# Elastic constant C11 and elastic constant C44 for crystals that contain aluminium

The table below covers 9 crystals that contain aluminium. For each one it gives the elastic constant C11 and elastic constant C44 as I computed them with GFN1-xTB in tblite 0.8.0.

| crystal | structure | C11 (GPa) | C44 (GPa) |
|---|---|---|---|
| AlGa3O6 | R3 | 231.05 | 10.04 |
| AlGa5SbAs5 | P3m1 | 81.93 | 21.35 |
| AlIn4P5 | R3m | 105.85 | 23.74 |
| Al3Ga3SbP5 | P3m1 | 111.42 | 26.19 |
| Ga3AlAs4 | P-43m | 74.91 | 28.83 |
| Ga3AlAs4 | P-4m2 | 87.77 | 30.60 |
| AlAs | Pa-3 | 115.50 | 35.05 |
| AlGa4As3P2 | I-4m2 | 112.37 | 42.07 |
| Al3AsP2 | P-3m1 | 137.84 | 53.34 |

In this set, the elastic constant C11 and the elastic constant C44 don't seem to be connected in any obvious way. AlGa3O6 has the highest elastic constant C11 in the table at 231.05 GPa, and Ga3AlAs4 (P-43m) has the lowest elastic constant C11 at 74.91 GPa. The mean elastic constant C11 is 101.72 GPa among the 6 crystals that contain arsenic, against 149.44 GPa among those that don't.